Calculated distance to the site's neighbours and substitution energy of tellurium-doped crystals

Calculations with MACE-MPA-0 in MACE 0.3.16 give the distance to the site's neighbours and substitution energy of the 13 tellurium-doped crystals collected in the table.

| crystal | crystal structure | defect | mean distance to neighbours (Å) | substitution energy (eV) |
|---|---|---|---|---|
| Hf3Se5S | – | Te-doped, sheet, cell of 36 atoms | 2.9023 | 1.14 |
| AlIn2SbAs2 | P3m1 | Te-doped, −1.6% biaxial strain in the (0001) plane, cell of 24 atoms | 2.8763 | −0.51 |
| In2Ni3Se2 | R-3m | Te-doped, cell of 28 atoms | 2.4594 | 0.65 |
| HfCu2P2 | P-3m1 | Te-doped, cell of 30 atoms | 2.7911 | 0.98 |
| SbS2 | – | Te-doped, sheet, cell of 30 atoms | 2.8121 | 0.33 |
| Ti5Se4 | I4/m | Te-doped, cell of 27 atoms | 2.7762 | 1.01 |
| NaBr | rock salt | Te-doped, cell of 32 atoms | 3.0603 | 2.91 |
| GaSb | zinc blende | Te-doped, cell of 32 atoms | 2.7809 | −0.22 |
| InP | rock salt | Te-doped, cell of 54 atoms | 2.9747 | −0.48 |
| NiBr2 | – | Te-doped, sheet, cell of 36 atoms | 2.5658 | 0.88 |
| GaIn2Sb2As | P3m1 | Te-doped, cell of 24 atoms | 2.8804 | −0.26 |
| Na4Au2SeC | Amm2 | Te-doped, cell of 32 atoms | 3.0324 | 0.61 |
| LiI | NiAs type | Te-doped, cell of 48 atoms | 2.7228 | 1.94 |

Of all the crystals listed, Te-doped NaBr has the highest substitution energy (2.91 eV) and Te-doped AlIn2SbAs2 the lowest (−0.51 eV). There is no obvious connection here between substitution energy and distance to the site's neighbours. If we separate the 4 crystals that contain antimony from the rest, we find a mean substitution energy of −0.17 eV for them and of 1.07 eV for the others. The defects are neutral, and their energies refer to atoms exchanged with the pure elements.